This record gives calculated work function and density of states near the Fermi level for 10 films that contain nickel. The calculations were run in SIESTA 5.4.2 with LDA. The crystal structures had been relaxed with PBEsol beforehand.

| crystal | crystal structure | film | work function (eV) | DOS within 0.2 eV of the Fermi level (states/eV per atom) |
|---|---|---|---|---|
| Ni2Pd3PtSi3(010) | Amm2 | 21.1 Å | 4.822 | 0.3 |
| NiB(001) | Cmcm | 7.4 Å | 5.290 | 0.3 |
| CoNiSiGe(010) | Pmc2_1 | 17.5 Å | 4.354 | 0.4 |
| In2NiCu2Au(11-20) | P3m1 | 6.6 Å | 4.726 | 0.4 |
| NiPdSi2(100) | Pmn2_1 | 6.8 Å | 4.736 | 0.4 |
| FeNiB2(010) | – | 9 Å, Fe at the surface | 5.391 | 0.5 |
| HfNiSiGe(010) | P2_1/m | 5.5 Å | 4.417 | 0.7 |
| VNi2(110) | Immm | 8.1 Å | 4.947 | 1.2 |
| NiCu(001) | C2/m | 7.7 Å | 4.601 | 1.3 |
| Co2NiPt(001) | – | 9 Å, Ni at the surface | 4.793 | 1.4 |

Sorting the entries by work function did not bring any order into the density of states near the Fermi level. Of the entries, 4 contain silicon. Their mean work function was 4.582 eV, against 4.958 eV for the others. The work function was largest for FeNiB2(010) (5.391 eV) and smallest for CoNiSiGe(010) (4.354 eV). Ni2Pd3PtSi3(010) and Co2NiPt(001) had nearly the same work function (4.822 eV and 4.793 eV) but clearly different density of states near the Fermi level: 0.3 states/eV per atom against 1.4 states/eV per atom.